### Computed mean nearest-neighbour distance and density of crystals of space group P2_1 that contain silicon

The table below lists 7 crystals of space group P2_1 that contain silicon together with their mean nearest-neighbour distance and density, all of which were calculated with MACE-MPA-0 in MACE 0.3.16.

```
crystal   mean nearest-neighbour distance (Å)  density (g/cm³)
Ni3PtSi4                                 2.32              7.7
SiCO4                                    1.42              2.6
SiAsPO7                                  1.63              3.9
CrFeSi2                                  2.29              5.8
CoPtSiGe                                 2.36             10.5
MnMoSi2                                  2.40              6.3
CrMoSi2                                  2.41              6.1
```

On the whole, the density and the mean nearest-neighbour distance rise together: where the density is higher, the mean nearest-neighbour distance is mostly larger too, with some exceptions. Ni3PtSi4 and CrMoSi2 run against this tendency. Ni3PtSi4 has the higher density (7.7 g/cm³ against 6.1 g/cm³), while its mean nearest-neighbour distance of 2.32 Å is smaller than the 2.41 Å of CrMoSi2. Of all the crystals in the table, CrMoSi2 has the largest mean nearest-neighbour distance, at 2.41 Å, whereas SiCO4 has the smallest mean nearest-neighbour distance, at 1.42 Å.